### Lattice parameter b, density, lattice parameter c and mean nearest-neighbour distance of crystals of space group Pnnm

This table holds calculated values of the lattice parameter b, density, lattice parameter c and mean nearest-neighbour distance for 6 crystals of space group Pnnm. The calculations were done in UPET at the PET-OMAD-S+D3(BJ) level.

```
crystal  b (Å)  density (g/cm³)   c (Å)  mean nearest-neighbour distance (Å)
OsAs2    6.149             11.5  2.9664                               2.4215
RuAs2    6.127              8.6  2.9200                               2.4136
FeAs2    5.861              8.0  2.8075                               2.3072
OsS2     5.567              9.5  3.5862                               2.2904
RuS2     5.539              6.3  3.5368                               2.2357
FeS2     5.289              5.2  3.3150                               2.1737
```

OsAs2 has the highest density of the table, 11.5 g/cm³. At the other end is FeS2, with 5.2 g/cm³. There is a general tendency for the density to be higher in crystals whose mean nearest-neighbour distance is larger. An exception appears with RuAs2 and OsS2. The density of RuAs2 is lower (8.6 g/cm³, against 9.5 g/cm³ for OsS2), even though RuAs2 has the larger mean nearest-neighbour distance (2.4136 Å, against 2.2904 Å). For the 3 crystals that contain sulfur, the mean density comes to 7.0 g/cm³. The remaining crystals average 9.4 g/cm³.